# The band gap and lattice parameter c of crystals with the wurtzite structure

Listed below are 11 crystals with the wurtzite structure together with their band gap and lattice parameter c, as calculated with revPBE using SIESTA 5.4.2. Unlike the other columns, the mean atomic mass is obtained from the formula rather than from the calculations.

| crystal | band gap (eV) | mean atomic mass (u) | c (Å) |
|---|---|---|---|
| BN | 5.4 | 12 | 4.235 |
| AlN | 4.1 | 20 | 5.038 |
| GaN | 1.7 | 42 | 5.291 |
| ZnO | 1.1 | 41 | 5.304 |
| InN | 0.0 | 64 | 5.870 |
| HgO | 0.0 | 108 | 5.947 |
| BeSe | 3.9 | 44 | 6.076 |
| MoN | 0.0 | 55 | 6.260 |
| AlAs | 1.8 | 51 | 6.701 |
| InP | 0.5 | 73 | 6.986 |
| SiSn | 0.2 | 73 | 7.110 |

The lattice parameter c and the mean atomic mass tend to rise together: where the lattice parameter c is larger, the mean atomic mass is mostly higher too. The trend does not hold for AlAs and HgO. Although the lattice parameter c of AlAs is larger, at 6.701 Å compared with 5.947 Å, its mean atomic mass is lower: 51 u against 108 u. Likewise, BeSe has a larger lattice parameter c than InN (6.076 Å versus 5.870 Å), while its mean atomic mass is lower, at 44 u against 64 u. In the series BN 4.235 Å, AlN 5.038 Å, GaN 5.291 Å, InN 5.870 Å, one element is replaced by the next heavier member of its group, and the lattice parameter c rises at each step.

revPBE usually gives band gaps smaller than those measured.